For 10 crystals that contain sulfur, the band gaps were calculated with rVV10 using the unnamed plane-wave code, and the results are collected in the table below. Unlike the other columns, the mean atomic mass requires no calculation, as it is fixed by the formula.

| crystal | band gap (eV) | mean atomic mass (u) |
|---|---|---|
| CdPbS2 (P-6m2) | 0.00 | 95.9 |
| Ti2MoSe2S4 (P3m1) | 0.00 | 53.1 |
| PtWSe2S2 (P2/m) | 0.00 | 100.2 |
| VPtSnS6 (Cm) | 0.00 | 61.9 |
| CrS2 (CdI2 type) | 0.00 | 38.7 |
| Hf3TiSe3S5 (P3m1) | 0.22 | 81.7 |
| HfSn3S8 (P-3m1) | 0.43 | 65.9 |
| SnSeS (P3m1) | 0.54 | 76.6 |
| NiPS3 (C2/m) | 0.62 | 37.2 |
| W2SeS3 (P3m1) | 0.87 | 90.5 |

The mean atomic mass does not appear to follow the band gap in any consistent way here.

It should be borne in mind that calculations of this kind leave open whether each crystal can be made, as some exist only on paper.